### Crystals of space group Pmn2_1: shear modulus, minimum optical phonon frequency and volume per atom

Calculations with PBE in VASP gave the shear modulus, minimum optical phonon frequency and volume per atom of the 13 crystals of space group Pmn2_1 listed here.

| crystal | shear modulus (GPa) | min. optical phonon at Γ (cm⁻¹) | volume per atom (Å³) |
|---|---|---|---|
| MnCdTe2 | 11.86 | 27.58 | 34.085 |
| GaAlSb2 | 29.16 | 52.68 | 30.119 |
| Si2Ge3Sn | 45.77 | 56.77 | 24.378 |
| RuTeSe | 72.02 | 106.83 | 21.040 |
| RuSbAs | 88.79 | 93.35 | 19.457 |
| ZrPtSi2 | 50.39 | 78.88 | 15.929 |
| Mo2AsP | 97.34 | 135.08 | 15.533 |
| FePCl | 57.18 | 123.20 | 15.492 |
| Ti2PdPtSi2 | 92.02 | 83.03 | 14.951 |
| ZrTiN | 95.98 | 58.28 | 14.324 |
| ZrGeO4 | 100.39 | 110.70 | 11.425 |
| LiAgH2 | 22.23 | 54.20 | 10.645 |
| AlHO2 | 133.12 | 272.95 | 7.255 |

- Crystals with a higher minimum optical phonon frequency mostly had a higher shear modulus as well.
- Against this tendency, the shear modulus of FePCl (57.18 GPa) was lower than that of ZrTiN (95.98 GPa), even though its minimum optical phonon frequency was higher (123.20 cm⁻¹ against 58.28 cm⁻¹).
- At 272.95 cm⁻¹, AlHO2 showed the highest minimum optical phonon frequency of the table. MnCdTe2 showed the lowest minimum optical phonon frequency, at 27.58 cm⁻¹.